### Results for crystals that contain titanium: density, density of states near the Fermi level and mean nearest-neighbour distance

For 10 crystals that contain titanium, the table gives the density, density of states near the Fermi level and mean nearest-neighbour distance calculated with PBEsol in Quantum ESPRESSO. The column for mean atomic mass is derived from the formula alone.

```
crystal             density (g/cm³)  DOS within 0.2 eV of the Fermi level (states/eV per atom)  mean atomic mass (u)  mean nearest-neighbour distance (Å)
Hf3TiC3N (R3m)               11.418                                                        0.2                 79.17                                2.235
TiAl2Pt (Pmn2_1)              8.233                                                        0.7                 74.23                                2.684
ZrTiTa2Si4 (Pmmm)             8.161                                                        0.5                 76.67                                2.591
Ti4TaC5 (R-3m)                7.093                                                        0.2                 43.25                                2.156
Zr2Ti2NbN5 (Immm)             6.918                                                        0.4                 44.11                                2.168
TiVWSi6 (P2)                  6.324                                                        0.4                 50.13                                2.494
ZrTiSe4 (I-4m2)               5.369                                                        0.3                 75.83                                2.557
LiLaTiNbO6 (F-43m)            5.312                                                        0.2                 38.26                                2.107
TiCrSiC (R3m)                 5.019                                                        1.0                 34.99                                2.133
TiNbSi4 (F222)                4.971                                                        0.3                 42.19                                2.532
```

Density ranges from 4.971 g/cm³ for TiNbSi4 to 11.418 g/cm³ for Hf3TiC3N. In most cases, the crystals whose mean atomic mass is higher also have a higher density. One exception is ZrTiSe4: its mean atomic mass is higher than that of Ti4TaC5 (75.83 u against 43.25 u), yet its density is lower (5.369 g/cm³ against 7.093 g/cm³). ZrTiSe4 has heavier atoms than Ti4TaC5, yet it is less dense. The reason is the volume per atom, 23.451 Å³ for ZrTiSe4 against 10.125 Å³ for Ti4TaC5, since density equals mean atomic mass over volume per atom. Close in mean atomic mass (76.67 u and 75.83 u), ZrTiTa2Si4 and ZrTiSe4 are clearly apart in density (8.161 g/cm³ and 5.369 g/cm³).